# Crystals that contain titanium, computed formation energy, mean nearest-neighbour distance and density

For 8 crystals that contain titanium, formation energy, mean nearest-neighbour distance and density were calculated with PBEsol, using CP2K. The results are tabulated below. Atomic masses were taken from the formulas. They are not calculation output.

| crystal | formation energy (eV/atom) | mean nearest-neighbour distance (Å) | density (g/cm³) | mean atomic mass (u) |
|---|---|---|---|---|
| TiO2 (I4_1/amd) | -3.1394 | 1.93 | 3.876 | 27 |
| ZrHfTi2O8 (Imm2) | -3.3211 | 1.97 | 5.952 | 41 |
| Hf2TiGeO8 (P2/m) | -2.9891 | 1.97 | 7.489 | 50 |
| Sr2HfTiO6 (Pmm2) | -3.3858 | 2.10 | 6.396 | 50 |
| Hf2TiP2O (I4/mmm) | -1.5359 | 2.27 | 8.711 | 80 |
| TiCo6Si3Ge3 (P-6m2) | -0.4329 | 2.37 | 7.453 | 54 |
| Ti2Co3Ir3 (R-3m) | -0.4527 | 2.61 | 13.815 | 106 |
| Ti2Co3PtIr2 (C2/m) | -0.4945 | 2.61 | 13.751 | 107 |

In most pairs of crystals, the one with the higher mean atomic mass also has the larger mean nearest-neighbour distance. Hf2TiP2O and TiCo6Si3Ge3 go against this tendency. Hf2TiP2O has the higher mean atomic mass (80 u against 54 u), yet its mean nearest-neighbour distance is smaller: 2.27 Å against 2.37 Å.